Calculated defect formation energy and outward shift of the neighbours of bismuth vacancies

Here we look at 17 bismuth vacancies. For each one, PET-OMat-S+D3(BJ) calculations in UPET 0.3.1 gave the defect formation energy and outward shift of the neighbours shown in the table.

| crystal | crystal structure | defect | defect formation energy (eV) | mean outward shift of neighbours (Å) |
|---|---|---|---|---|
| Bi4Se3 | R-3m | Bi vacancy (next to 6 Se), cell of 27 atoms | 0.376 | 0.03 |
| Bi5SbTe6 | P3m1 | Bi vacancy (site 2 of 5), cell of 35 atoms | 1.342 | −0.03 |
| Bi3Te2Se | P3m1 | Bi vacancy (site 2 of 6), cell of 35 atoms | 1.411 | −0.08 |
| SnBi2Sb2Te7 | P-3m1 | Bi vacancy, cell of 35 atoms | 1.444 | −0.03 |
| Na3Bi | P6_3/mmc | Bi vacancy, cell of 23 atoms | 1.466 | 0.11 |
| Bi2SbTe3 | P3m1 | Bi vacancy (site 3 of 4), cell of 35 atoms | 1.508 | −0.40 |
| Bi3TeSe2 | P3m1 | Bi vacancy (site 6 of 6), cell of 35 atoms | 1.557 | 0.09 |
| BiSbTe3 | R3m | Bi vacancy, cell of 34 atoms | 1.724 | −0.04 |
| Bi3SbTe5S | Pm | Bi vacancy (site 2 of 3), cell of 29 atoms | 1.825 | −0.09 |
| Bi3SbTe6 | – | Bi vacancy (site 3 of 3), sheet, cell of 19 atoms | 1.961 | 0.05 |
| Bi2Sb2Te5Se | R3m | Bi vacancy (site 1 of 2), cell of 29 atoms | 2.001 | −0.07 |
| BiSbTe2Se | P1 | Bi vacancy (next to 2 Se and 4 Te), cell of 29 atoms | 2.011 | −0.03 |
| Bi2Sb2Te3S3 | R3m | Bi vacancy (next to 6 S), cell of 29 atoms | 2.328 | 0.21 |
| Ca2Mg4Bi3As | P3m1 | Bi vacancy (site 3 of 3), cell of 29 atoms | 2.373 | −0.11 |
| Bi2Te3 | – | Bi vacancy, sheet, cell of 34 atoms | 2.406 | −0.19 |
| LiRuBi2O6 | R3 | Bi vacancy (site 1 of 2), cell of 29 atoms | 4.305 | 0.24 |
| BiBrO | P4/nmm | Bi vacancy, cell of 23 atoms | 6.765 | 0.21 |

Compare the defect formation energy and outward shift of the neighbours columns: no clear pattern links them. The 12 crystals that contain tellurium have a mean outward shift of the neighbours of −0.05 Å, the others one of 0.10 Å. The outward shift of the neighbours ranges from −0.40 Å for the Bi vacancy in Bi2SbTe3 up to 0.24 Å for the Bi vacancy in LiRuBi2O6. With 2.328 eV and 2.373 eV, the Bi vacancy in Bi2Sb2Te3S3 and the Bi vacancy in Ca2Mg4Bi3As are close in defect formation energy, yet their outward shift of the neighbours is quite different, 0.21 Å and −0.11 Å. We treat the defects as neutral and take the pure elements as the source and sink of atoms for their energies.